Calculations with PBE0 in VASP 6.6.1 supplied the band gaps shown below for 12 crystals that contain gallium. The column of mean atomic mass is fixed by the formula of each crystal and is not a computed result.

\begin{tabular}{lrrr}
\hline
crystal & structure & band gap (eV) & mean atomic mass (u) \\
\hline
Ga3BAs4 & Pmm2 & 1.89 & 64.96 \\
Ga3AsP2 & Imm2 & 2.85 & 57.67 \\
GaN & wurtzite & 3.93 & 41.87 \\
GaSb & I-4m2 & 0.00 & 95.74 \\
GaS & P6\_3/mmc & 2.99 & 50.89 \\
GaSe & P6\_3/mmc & 2.41 & 74.35 \\
GaN & zinc blende & 3.74 & 41.87 \\
GaSb & zinc blende & 1.45 & 95.74 \\
Al2GaP3 & P3m1 & 2.93 & 36.10 \\
GaAl3As4 & Amm2 & 2.67 & 56.29 \\
GaAs & zinc blende & 1.98 & 72.32 \\
Ga3BAs4 & Amm2 & 1.63 & 64.96 \\
\hline
\end{tabular}

- In this table the largest band gap belongs to GaN (wurtzite) (3.93 eV) and the smallest to GaSb (I-4m2) (0.00 eV).
- The mean atomic mass and the band gap broadly move in opposite directions: where the former is higher, the latter is usually smaller.
- One exception is GaSe: its mean atomic mass of 74.35 u is higher than the 64.96 u of Ga3BAs4 (Amm2), but its band gap, 2.41 eV, is larger than that of Ga3BAs4 (Amm2), 1.63 eV.